**Calculated formation energy and elastic constant C11 of crystals that contain silver**

The table summarizes PET-MAD-S 1.6 results from UPET for the formation energy and elastic constant C11 of 9 crystals that contain silver.

```
crystal	formation energy (eV/atom)	C11 (GPa)
Ag2BrF (P4/mmm)	-0.772	54.3
InAgAuSn (P3m1)	-0.086	74.2
BeAg2SnS4 (I-42m)	-0.550	74.5
Sr2AgPt (R3m)	-0.498	77.1
Ga3AgAs2Te2 (P-4m2)	-0.375	93.7
InAg4Ge (P-6m2)	0.115	94.6
InCuAg2Au (R3m)	0.077	96.4
BaAgAs (P6_3/mmc)	-0.957	108.3
LuYAgOs (F-43m)	-0.307	135.3
```

Of all entries, InAg4Ge shows the highest formation energy, 0.115 eV/atom, and BaAgAs the lowest, −0.957 eV/atom. No obvious connection between the formation energy and the elastic constant C11 emerges from these values. Of the crystals in the table, 3 contain indium. Their mean formation energy is 0.035 eV/atom, against −0.577 eV/atom for the others.